## Calculated Poisson's ratio and maximum zone-centre phonon frequency without LO shift for crystals of space group Cm that contain phosphorus

For this table I ran UPET with PET-OMat-S on 13 crystals of space group Cm that contain phosphorus and took their Poisson's ratio and maximum zone-centre phonon frequency without LO shift from the output. Unlike the other columns, the mean atomic mass needs no calculation. The formula determines it.

| crystal | Poisson's ratio | mean atomic mass (u) | max. phonon at Γ, no LO shift (cm⁻¹) |
|---|---|---|---|
| GaB4P5 | 0.1705 | 26.8 | 745 |
| AlB4P5 | 0.1797 | 22.5 | 741 |
| InB4P5 | 0.1935 | 31.3 | 734 |
| Al2Ga2PN3 | 0.2580 | 33.3 | 607 |
| Al4GaAsP4 | 0.2554 | 37.6 | 428 |
| Al4AsP3 | 0.2599 | 34.5 | 423 |
| Al4InAs2P3 | 0.2629 | 46.6 | 421 |
| Al5GaAs3P3 | 0.2528 | 43.5 | 417 |
| AlGaInP3 | 0.2620 | 50.7 | 413 |
| AlGa2In2P5 | 0.2580 | 55.1 | 408 |
| Ga3In3As4P2 | 0.2623 | 76.3 | 325 |
| Ga2In4As3P3 | 0.2663 | 76.4 | 325 |
| AlIn4AuAs5P | 0.3438 | 90.7 | 324 |

Where the mean atomic mass is higher, the maximum zone-centre phonon frequency without LO shift is mostly lower. Compare GaB4P5 with AlB4P5. The mean atomic mass of GaB4P5 is 26.8 u, that of AlB4P5 22.5 u, but the maximum zone-centre phonon frequency without LO shift of GaB4P5, 745 cm⁻¹, is higher than that of AlB4P5, 741 cm⁻¹.